The table lists distance to the site's neighbours and change in volume per atom for 12 silicon-doped crystals that contain oxygen, calculated with PET-OMat-S+D3(BJ) in UPET.

<table>
<tr><th>crystal</th><th>crystal structure</th><th>defect</th><th>mean distance to neighbours (Å)</th><th>change in volume (%)</th></tr>
<tr><td>ScTaO4</td><td>P2/c</td><td>Si-doped, cell of 24 atoms</td><td>2.28</td><td>4.282</td></tr>
<tr><td>NaNO3</td><td>R32</td><td>Si-doped, cell of 45 atoms</td><td>1.58</td><td>2.427</td></tr>
<tr><td>NaAlO2</td><td>R-3m</td><td>Si-doped, +1.2% biaxial strain in the (0001) plane, cell of 28 atoms</td><td>1.87</td><td>1.438</td></tr>
<tr><td>Bi2S2O</td><td>Cmme</td><td>Si-doped, cell of 30 atoms</td><td>2.86</td><td>0.054</td></tr>
<tr><td>AlCuO2</td><td>P6_3/mmc</td><td>Si-doped, cell of 32 atoms</td><td>1.82</td><td>−0.656</td></tr>
<tr><td>Sc2AlGaO6</td><td>R3</td><td>Si-doped, cell of 40 atoms</td><td>1.85</td><td>−1.723</td></tr>
<tr><td>AsPO4</td><td>Pnma</td><td>Si-doped, cell of 48 atoms</td><td>1.64</td><td>−2.128</td></tr>
<tr><td>MgGeO3</td><td>Cm</td><td>Si-doped, cell of 30 atoms</td><td>1.86</td><td>−2.166</td></tr>
<tr><td>ZnCdSn2O6</td><td>R3</td><td>Si-doped, cell of 40 atoms</td><td>1.84</td><td>−2.397</td></tr>
<tr><td>ZrHf3O8</td><td>Amm2</td><td>Si-doped, cell of 24 atoms</td><td>1.70</td><td>−2.488</td></tr>
<tr><td>Rb3As5O9</td><td>P31m</td><td>Si-doped, cell of 34 atoms</td><td>1.65</td><td>−2.585</td></tr>
<tr><td>ScZnInO4</td><td>R3m</td><td>Si-doped, cell of 28 atoms</td><td>1.88</td><td>−3.708</td></tr>
</table>

In this set, the distance to the site's neighbours does not follow the change in volume per atom in any clear way. Si-doped ScTaO4 shows the largest change in volume per atom here (4.282 %), while Si-doped ScZnInO4 shows the smallest (−3.708 %).